The table lists the effective electron mass, density and mean nearest-neighbour distance of 14 crystals that contain hafnium, calculated with r2SCAN in VASP 6.6.1.

```json
[
  {"crystal": "HfSiSn2O8", "structure": "R3m", "electron mass (mₑ)": 0.702, "density (g/cm³)": 3.1, "mean nearest-neighbour distance (Å)": 1.7853},
  {"crystal": "HfGeO4", "structure": "P-6m2", "electron mass (mₑ)": 0.686, "density (g/cm³)": 3.5, "mean nearest-neighbour distance (Å)": 1.7791},
  {"crystal": "HfSi2C3", "structure": "P6_3mc", "electron mass (mₑ)": 0.686, "density (g/cm³)": 6.2, "mean nearest-neighbour distance (Å)": 1.9317},
  {"crystal": "HfSi2C3", "structure": "I-4m2", "electron mass (mₑ)": 0.290, "density (g/cm³)": 6.2, "mean nearest-neighbour distance (Å)": 1.9534},
  {"crystal": "Zr2HfSiO8", "structure": "Pm", "electron mass (mₑ)": 0.767, "density (g/cm³)": 6.2, "mean nearest-neighbour distance (Å)": 1.9533},
  {"crystal": "ZrHf2TiO8", "structure": "P2", "electron mass (mₑ)": 0.988, "density (g/cm³)": 6.5, "mean nearest-neighbour distance (Å)": 2.0056},
  {"crystal": "HfSi2SnO8", "structure": "Cm", "electron mass (mₑ)": 0.432, "density (g/cm³)": 6.6, "mean nearest-neighbour distance (Å)": 1.8243},
  {"crystal": "Ba3HfTi2O9", "structure": "P4/mmm", "electron mass (mₑ)": 0.705, "density (g/cm³)": 6.9, "mean nearest-neighbour distance (Å)": 2.1691},
  {"crystal": "HfNb2O6", "structure": "P4_2/mnm", "electron mass (mₑ)": 0.748, "density (g/cm³)": 7.0, "mean nearest-neighbour distance (Å)": 2.0085},
  {"crystal": "Hf4ZnCdO10", "structure": "Amm2", "electron mass (mₑ)": 0.503, "density (g/cm³)": 7.9, "mean nearest-neighbour distance (Å)": 2.0203},
  {"crystal": "Ba2SrHf3O9", "structure": "Cmmm", "electron mass (mₑ)": 0.484, "density (g/cm³)": 8.1, "mean nearest-neighbour distance (Å)": 2.2372},
  {"crystal": "Ba2SrHf3O9", "structure": "P4/mmm", "electron mass (mₑ)": 0.485, "density (g/cm³)": 8.1, "mean nearest-neighbour distance (Å)": 2.2357},
  {"crystal": "LaHfNO2", "structure": "I2_12_12_1", "electron mass (mₑ)": 0.665, "density (g/cm³)": 8.7, "mean nearest-neighbour distance (Å)": 2.1695},
  {"crystal": "HfTiPb2O6", "structure": "Fm-3m", "electron mass (mₑ)": 0.849, "density (g/cm³)": 9.4, "mean nearest-neighbour distance (Å)": 2.1452}
]
```

As a rule, a higher density goes with a larger mean nearest-neighbour distance in this table. HfSi2SnO8 runs against this: its density is higher than that of HfSi2C3 (I-4m2) (6.6 g/cm³ against 6.2 g/cm³), but its mean nearest-neighbour distance is smaller (1.8243 Å against 1.9534 Å). The largest mean nearest-neighbour distance belongs to Ba2SrHf3O9 (Cmmm), the smallest to HfGeO4.